## Calculated minimum optical phonon frequency and lattice parameter a for crystals of space group P-3m1 that contain carbon

Here is a table of 16 crystals of space group P-3m1 that contain carbon with their minimum optical phonon frequency and lattice parameter a, all calculated with SevenNet-l3i5 in SevenNet.

| crystal | min. optical phonon at Γ (cm⁻¹) | a (Å) |
|---|---|---|
| Hf2TaC2N | 84.22 | 3.2295 |
| CaAl2C2 | 196.80 | 3.4697 |
| Hf2TiC3 | 105.00 | 3.2293 |
| Hf2AlW2C3 | −171.68 | 3.2448 |
| Hf3Ta3Al6C10 | 32.29 | 3.2990 |
| HfMo2C3 | 84.87 | 3.1573 |
| Hf4Al2CN | 44.07 | 3.2666 |
| Zr3Mo3Si2C4 | 61.26 | 3.2366 |
| Al2Mo4CN | 51.34 | 2.9794 |
| Hf3Nb3Al6C10 | 39.00 | 3.2996 |
| Dy2CF2 | 91.51 | 3.6710 |
| Hf3Mo3Si2C4 | 50.59 | 3.2271 |
| Ti3Cr3Al2C4 | 53.06 | 3.0135 |
| ZrHf2C2N | 92.35 | 3.2856 |
| LiAuB2C2 | 22.72 | 2.7206 |
| TaNbC2 | 100.46 | 3.1513 |

In this table there is no clear relation between the minimum optical phonon frequency and the lattice parameter a. The highest minimum optical phonon frequency in the table belongs to CaAl2C2 (196.80 cm⁻¹), and the lowest to Hf2AlW2C3 (−171.68 cm⁻¹). In the table of phonon frequencies, a negative value stands for an imaginary frequency. When one appears, the structure is not stable in this form.